Below are the electron affinity and minimum direct gap for 8 films with (100) faces. I computed every value with LDA in VASP. The crystal structures had been relaxed with PBE before these calculations.

| crystal | crystal structure | film | electron affinity (eV) | minimum direct gap (eV) |
|---|---|---|---|---|
| BaClF(100) | P4/nmm | 11.1 Å | 1.46 | 4.9 |
| AlGaO3(100) | C2/m | 11.9 Å | 4.47 | 3.0 |
| MgSiN2(100) | Pna2_1 | 13.3 Å | 2.89 | 2.3 |
| La4Y2O9(100) | C2/m | 13.5 Å | 2.47 | 2.1 |
| SnO2(100) | I-4 | 10.0 Å | 6.53 | 1.7 |
| Na4MgTe2Cl2(100) | I4/mmm | 11.8 Å | 3.29 | 1.7 |
| BiSb2I2Br(100) | P2_1 | 8.7 Å | 4.48 | 1.2 |
| AlGa2As3(100) | I-4m2 | 10.2 Å | 4.50 | 1.0 |

The electron affinity and the minimum direct gap tend to move in opposite directions in this table, although a few rows break the pattern. I note AlGaO3(100) as an exception. Against La4Y2O9(100), it has the larger electron affinity (4.47 eV against 2.47 eV), while its minimum direct gap is larger (3.0 eV against 2.1 eV).